Here we have calculated the Fermi velocity and density of states near the Fermi level for 6 crystals of space group I4/mmm, using PBEsol as the method and Quantum ESPRESSO as the program, and collected the results in a table. For these calculations we started from crystal structures that had been relaxed with LDA. The mean atomic mass in the table is not a result of the calculations. It follows directly from the chemical formula.

```
crystal  mean Fermi velocity (×10⁵ m/s)  mean atomic mass (u)  DOS within 0.2 eV of the Fermi level (states/eV per atom)
Zr2Cu                               4.2                  82.0                                                       0.57
Zr2Zn                               3.0                  82.6                                                       1.13
SiGe2                              12.2                  57.8                                                       0.46
Zr2Au                               4.4                 126.5                                                       0.52
Zr2Ag                               4.2                  96.8                                                       0.64
Hf2Cu                               4.3                 140.2                                                       0.48
```

The density of states near the Fermi level and the Fermi velocity generally move in opposite directions here: where the density of states near the Fermi level is higher, the Fermi velocity is usually lower. An exception can be found in Zr2Au and Hf2Cu. With 0.52 states/eV per atom, Zr2Au has a higher density of states near the Fermi level than Hf2Cu with 0.48 states/eV per atom, yet its Fermi velocity (4.4 ×10⁵ m/s) is higher than the Fermi velocity of Hf2Cu (4.3 ×10⁵ m/s).